**Ionisation energy, band gap and electron affinity for a set of films that contain silicon**

The table below lists the ionisation energy, band gap and electron affinity of 8 films that contain silicon, as calculated with revPBE+D3(BJ) in CP2K 2026.2. The geometries were not optimised in this step, having previously been relaxed with PBEsol.

| crystal | crystal structure | film | ionisation energy (eV) | band gap (eV) | electron affinity (eV) |
|---|---|---|---|---|---|
| SiGeO4(100) | Pmn2_1 | 7.0 Å | 6.83 | 0.97 | 5.854 |
| SiO2(0001) | P3_221 | 9.1 Å | 8.24 | 3.83 | 4.407 |
| Si2GeC(100) | Pmn2_1 | 8.5 Å | 4.68 | 0.36 | 4.328 |
| ZnSiN2(11-20) | P3m1 | 6.1 Å | 5.26 | 1.38 | 3.881 |
| MgSiO3(100) | C2/m | 20.7 Å | 6.42 | 3.24 | 3.177 |
| CaMgSi(010) | Pnma | 8.8 Å | 3.43 | 0.35 | 3.077 |
| SiGeSn(010) | Cm | 4.2 Å, H-capped | 4.98 | 1.99 | 2.981 |
| SiSn(100) | Imm2 | 4.2 Å, H-capped | 4.80 | 1.95 | 2.853 |

Crystals with a larger band gap tend, on the whole, to have a higher ionisation energy as well. SiGeSn(010) departs from this tendency. Its band gap is larger than that of SiGeO4(100) (1.99 eV against 0.97 eV), yet its ionisation energy is lower (4.98 eV against 6.83 eV). The band gap is largest for SiO2(0001), at 3.83 eV, and smallest for CaMgSi(010), at 0.35 eV. Separating out the 3 crystals that contain oxygen gives a mean band gap of 2.68 eV for this group and 1.21 eV for the others.